Below are the band gaps for 8 crystals of space group R-3m that contain selenium, calculated with PBEsol as implemented in Quantum ESPRESSO. The geometries used here come from an earlier relaxation with PBE. The mean atomic mass column comes straight from the chemical formula rather than from the calculations.

```
crystal   mean atomic mass (u)  band gap (eV)
MgSnSe2                   75.2           0.39
MgPbSe2                   97.4           0.71
MgZnSe2                   61.9           0.26
Sn5Se3S2                  89.5           0.00
Pb2SeS                   131.4           0.37
Hg2SeS                   128.1           0.00
SrSnSe2                   91.1           0.99
Hg2TeSe                  151.9           0.00
```

For Sn5Se3S2 and SrSnSe2 the mean atomic mass is practically the same (89.5 u and 91.1 u), whereas the band gap comes out at 0.00 eV and 0.99 eV respectively. In this table the mean atomic mass and the band gap show no clear relation to each other. Taking only the 3 crystals that contain sulfur, the average band gap is 0.12 eV, compared with 0.47 eV for those that do not.